# Crystals that contain gallium: mean nearest-neighbour distance, elastic constant C44, shear modulus and formation energy

The values in the table are computed ones: the mean nearest-neighbour distance, elastic constant C44, shear modulus and formation energy of 7 crystals that contain gallium, from r2SCAN+D4 runs in the unnamed code.

```
crystal,structure,mean nearest-neighbour distance (Å),C44 (GPa),shear modulus (GPa),formation energy (eV/atom)
GaInCu2O4,P-6m2,1.898,23.4,47,-1.3904
LuGaO3,R-3,1.994,76.7,72,-2.9415
AlGaS3,R3c,2.367,38.1,48,-1.0129
Ga2SeS,P-6m2,2.391,8.7,21,-0.7458
Ga3InSe2S2,P3m1,2.441,8.7,19,-0.7207
Ga4TeSe2S,P3m1,2.452,8.4,19,-0.6112
Ga2TeSe,P-6m2,2.497,7.9,17,-0.5189
```

The highest elastic constant C44 belongs to LuGaO3 (76.7 GPa), the lowest elastic constant C44 to Ga2TeSe (7.9 GPa). If you compare two crystals from the table, the one with the higher shear modulus usually also has the higher elastic constant C44. The 4 crystals that contain selenium have a mean elastic constant C44 of 8.4 GPa, the others one of 46.1 GPa.